In this exercise we look at 14 crystals of two elements. Their longitudinal speed of sound, bulk modulus and electronic permittivity were calculated with PBEsol, using Quantum ESPRESSO, and are listed in the table.

| crystal | longitudinal speed of sound (km/s) | bulk modulus (GPa) | electronic relative permittivity |
|---|---|---|---|
| SiGe (zinc blende) | 6.34 | 83 | 15.1 |
| BP (zinc blende) | 11.35 | 169 | 9.3 |
| ZrO2 (P4_2/nmc) | 6.86 | 188 | 5.6 |
| MgSe (wurtzite) | 4.52 | 48 | 4.8 |
| TiO2 (Pnma) | 5.99 | 65 | 4.3 |
| SrH2 (fluorite) | 4.85 | 38 | 3.8 |
| CO2 (P3_221) | 10.98 | 196 | 3.5 |
| SrBr2 (fluorite) | 3.34 | 32 | 3.4 |
| PbF2 (fluorite) | 3.70 | 77 | 3.4 |
| LiI (wurtzite) | 2.52 | 16 | 3.3 |
| LiO (P6_3/mmc) | 7.88 | 77 | 3.2 |
| CsF (rock salt) | 2.88 | 26 | 2.4 |
| RbCl (rock salt) | 3.11 | 17 | 2.4 |
| SiO2 (I-42d) | 5.32 | 23 | 2.2 |

On the whole, the electronic permittivity is higher where the bulk modulus is higher. Compare LiO with SrH2. The bulk modulus of LiO is higher (77 GPa against 38 GPa), while its electronic permittivity is lower (3.2 against 3.8).